A computational survey of transverse speed of sound, elastic constant C11, band gap and bulk modulus in crystals that contain calcium

We report the transverse speed of sound, elastic constant C11, band gap and bulk modulus of 12 crystals that contain calcium. All values were obtained from PBEsol calculations performed with the unnamed plane-wave code.

```
crystal,transverse speed of sound (km/s),C11 (GPa),band gap (eV),bulk modulus (GPa)
Ca2TaAlO6 (Fm-3m),4.39,347,3.59,187.8
Ca3NbO4 (Pm-3m),4.39,303,0.00,148.7
CaPdBN (P4/nmm),3.65,203,0.00,133.1
Ca3MgO4 (P4/mmm),4.96,230,3.75,120.0
CaCuN (P6_3/mmc),3.25,209,0.00,108.6
CaLa2Se4 (I-42d),2.43,127,1.63,63.7
Ca4In4Sb3As (R3m),2.21,67,0.33,40.0
SrCa2As2 (P-3m1),2.47,72,1.44,39.5
Ca3GeAs (Pm-3m),2.69,86,0.00,34.9
Ca5Br8Cl2 (P4/n),2.08,63,4.23,33.2
Ca3La3CdPb (R-3m),1.82,59,0.00,32.8
BaCa3 (Fm-3m),1.88,20,0.00,15.2
```

A higher bulk modulus is, for the most part, accompanied by a higher elastic constant C11. A counterexample is given by Ca4In4Sb3As and Ca3GeAs. With a bulk modulus of 40.0 GPa, Ca4In4Sb3As exceeds Ca3GeAs (34.9 GPa) in this respect, but its elastic constant C11, 67 GPa, is lower than the 86 GPa found for Ca3GeAs.

Of all entries, Ca2TaAlO6 shows the highest bulk modulus, 187.8 GPa, whereas the bulk modulus of BaCa3, 15.2 GPa, is the lowest. For the 3 entries that contain oxygen, the mean bulk modulus amounts to 152.2 GPa, as against 55.7 GPa for the rest.

Calculations of this sort leave open whether all the crystals can be produced, as some of them have not been realised beyond theory.